Calculated net spin moment per atom and formation energy for crystals of four elements

Using Quantum ESPRESSO at the PBEsol level, we have calculated the net spin moment per atom and formation energy of 12 crystals of four elements, and the table below sets them side by side. The column for the mean atomic mass requires no calculation, as it is given by the formula of each crystal.

| crystal | mean atomic mass (u) | net moment per atom (μB) | formation energy (eV/atom) |
|---|---|---|---|
| HfNb2VO8 (Cmmm) | 45.27 | 0.226 | -2.82 |
| Fe2CoNi8Pt (Amm2) | 69.60 | 1.056 | -0.06 |
| TiMnCr2O6 (R3) | 30.28 | 0.100 | -2.21 |
| Fe2Ni5Pd4Pt (Pm) | 85.49 | 0.914 | -0.04 |
| Ba2FeSnO6 (Fm-3m) | 54.52 | 0.400 | -2.12 |
| Hf2TiWO8 (Cmm2) | 59.72 | 0.166 | -2.99 |
| CoNi2PdPt (Pc) | 95.56 | 0.751 | 0.03 |
| Hf2TiMoO8 (P-4m2) | 52.40 | 0.163 | -2.94 |
| VZnCrO4 (Imma) | 33.19 | 0.143 | -2.01 |
| Li2Nb3MnO8 (R3m) | 33.97 | 0.147 | -2.34 |
| Zr2Ni3Pb2O8 (I4/mmm) | 60.06 | 0.004 | -1.64 |
| MgVCrO4 (Imma) | 27.32 | 0.143 | -2.36 |

In most cases, a crystal with a larger net spin moment per atom also has a higher mean atomic mass, though this should be read as a tendency rather than a strict rule. Looking closely, HfNb2VO8 and Zr2Ni3Pb2O8 do not fit the pattern. The net spin moment per atom is 0.226 μB for HfNb2VO8 and 0.004 μB for Zr2Ni3Pb2O8, while the mean atomic mass is 45.27 u for HfNb2VO8 and 60.06 u for Zr2Ni3Pb2O8, so the mean atomic mass of HfNb2VO8 is lower. Splitting the table into the 3 crystals that contain platinum and those that do not, we find mean values of the net spin moment per atom of 0.907 μB and 0.166 μB respectively. The net spin moment per atom is largest for Fe2CoNi8Pt, where it reaches 1.056 μB, and smallest for Zr2Ni3Pb2O8, where it comes to 0.004 μB.